**Crystals that contain selenium: formation energy, minimum optical phonon frequency, maximum zone-centre phonon frequency without LO shift and density**

Below are formation energy, minimum optical phonon frequency, maximum zone-centre phonon frequency without LO shift and density for 12 crystals that contain selenium, as obtained from calculations with PET-OMAD-S in UPET.

| crystal | structure | formation energy (eV/atom) | min. optical phonon at Γ (cm⁻¹) | max. phonon at Γ, no LO shift (cm⁻¹) | density (g/cm³) |
|---|---|---|---|---|---|
| ScSbSe3 | R3m | -0.49 | 56.8 | 264.00 | 5.4 |
| TaCuSe3 | Amm2 | -0.27 | 53.8 | 242.65 | 8.1 |
| GeSb2Te2Se2 | Imm2 | -0.08 | -75.6 | 193.31 | 6.1 |
| BaTaSe2 | P-6m2 | -0.69 | -33.8 | 257.56 | 7.5 |
| PdSe2 | Pa-3 | -0.30 | 54.4 | 191.00 | 7.5 |
| MgGe2SeS2 | I4/mmm | -0.61 | -86.7 | 227.74 | 4.4 |
| Cd8Se5S3 | P2/m | -0.49 | 29.9 | 214.10 | 6.7 |
| Mg2Zn2Te3Se | R3m | -0.70 | 29.2 | 299.64 | 4.6 |
| Pb6Te3Se2S | C2/m | -0.45 | 32.8 | 150.87 | 8.3 |
| Na3AsSe4 | I-43m | -0.67 | 60.6 | 272.81 | 3.9 |
| Cd2SeS | P3m1 | -0.59 | 36.4 | 261.11 | 5.3 |
| InAg3Se2 | Pmmm | 0.20 | -70.5 | 206.26 | 6.6 |

Where the formation energy is higher, the maximum zone-centre phonon frequency without LO shift is usually lower. Compared with Pb6Te3Se2S, InAg3Se2 has a higher formation energy (0.20 eV/atom against -0.45 eV/atom) but a higher maximum zone-centre phonon frequency without LO shift (206.26 cm⁻¹ against 150.87 cm⁻¹), contrary to the tendency. A second exception is ScSbSe3 against MgGe2SeS2: the formation energy of ScSbSe3 is higher (-0.49 eV/atom against -0.61 eV/atom), yet its maximum zone-centre phonon frequency without LO shift is higher (264.00 cm⁻¹ against 227.74 cm⁻¹). The highest formation energy in the table belongs to InAg3Se2 (0.20 eV/atom), the lowest to Mg2Zn2Te3Se (-0.70 eV/atom). Phonon frequencies below zero in this table are imaginary frequencies. They show that the structure is unstable in this form. The results do not address whether each crystal can be made. Not all of them have been made, and some exist only on paper.